Table of effective hole mass, band gap and effective electron mass: crystals that contain sulfur

The effective hole mass, band gap and effective electron mass below were calculated for 9 crystals that contain sulfur with PBEsol, using GPAW 26.7.0. Structural relaxation used a different method, r2SCAN+D3(BJ).

| crystal | hole mass (mₑ) | band gap (eV) | electron mass (mₑ) |
|---|---|---|---|
| Ga2In2Se3S (P3m1) | 0.4 | 0.59 | 0.119 |
| Ga3In5S8 (P3m1) | 0.7 | 0.85 | 0.165 |
| GaInS2 (R3m) | 0.3 | 0.95 | 0.165 |
| Hf3SeS5 (R3) | 0.7 | 0.85 | 0.550 |
| HfS2 (CdI2 type) | 0.8 | 0.90 | 0.573 |
| Mo4Se7S (Cm) | 0.9 | 0.84 | 0.620 |
| Mo3TeSeS4 (Cm) | 0.9 | 0.79 | 0.638 |
| MoS2 (R3m) | 0.7 | 0.84 | 0.655 |
| ZrSn2S6 (C2/m) | 1.1 | 0.49 | 0.723 |

Of all entries, ZrSn2S6 has the largest effective hole mass (1.1 mₑ) and GaInS2 the smallest (0.3 mₑ). A larger effective hole mass tends to go with a larger effective electron mass. Compare HfS2 with MoS2. With 0.8 mₑ, HfS2 has the larger effective hole mass (against 0.7 mₑ), yet its effective electron mass of 0.573 mₑ is smaller than the 0.655 mₑ of MoS2.